**Band gap and ionisation energy of films with (100) faces**

This table holds calculated band gap and ionisation energy for 12 films with (100) faces. The method is r2SCAN, and the program is the unnamed code. The geometries come from an earlier relaxation with PBE, not from the method used for the values.

| crystal | crystal structure | film | band gap (eV) | ionisation energy (eV) |
|---|---|---|---|---|
| CuAsS(100) | Pnma | 17.1 Å | 0.20 | 4.46 |
| ZnSnN2(100) | Pca2_1 | 8.9 Å | 0.25 | 5.17 |
| TiNbO4(100) | P-42_1m | 9.5 Å | 0.26 | 4.87 |
| SiGe2Pb(100) | Pmn2_1 | 8.4 Å | 0.28 | 4.76 |
| In5AsN4(100) | Imm2 | 5.5 Å | 0.60 | 5.12 |
| Si2GeC(100) | Pmn2_1 | 6.7 Å | 0.75 | 5.19 |
| MgCoO2(100) | Pmn2_1 | 4.9 Å | 0.77 | 4.02 |
| CuAgAs2S2(100) | Pmn2_1 | 5.8 Å | 1.29 | 5.17 |
| MgZn3Cd2O6(100) | C2 | 10.1 Å | 1.35 | 5.90 |
| ZnCd4Te5(100) | Imm2 | 9.2 Å | 1.85 | 5.57 |
| Li3PSe2S2(100) | P-42_1m | 15.4 Å | 2.15 | 6.20 |
| KLaHf2O6(100) | Imm2 | 11.7 Å | 4.21 | 6.16 |

The ionisation energy ranges from 4.02 eV for MgCoO2(100) up to 6.20 eV for Li3PSe2S2(100). Crystals with a higher ionisation energy mostly have a larger band gap too. MgCoO2(100) and ZnSnN2(100) are one counterexample. The ionisation energy of ZnSnN2(100) (5.17 eV) is higher than that of MgCoO2(100) (4.02 eV), but the band gap of ZnSnN2(100) (0.25 eV) is smaller than that of MgCoO2(100) (0.77 eV). Same ionisation energy within a small margin, 6.20 eV for Li3PSe2S2(100) and 6.16 eV for KLaHf2O6(100), but a clear gap in band gap: 2.15 eV and 4.21 eV.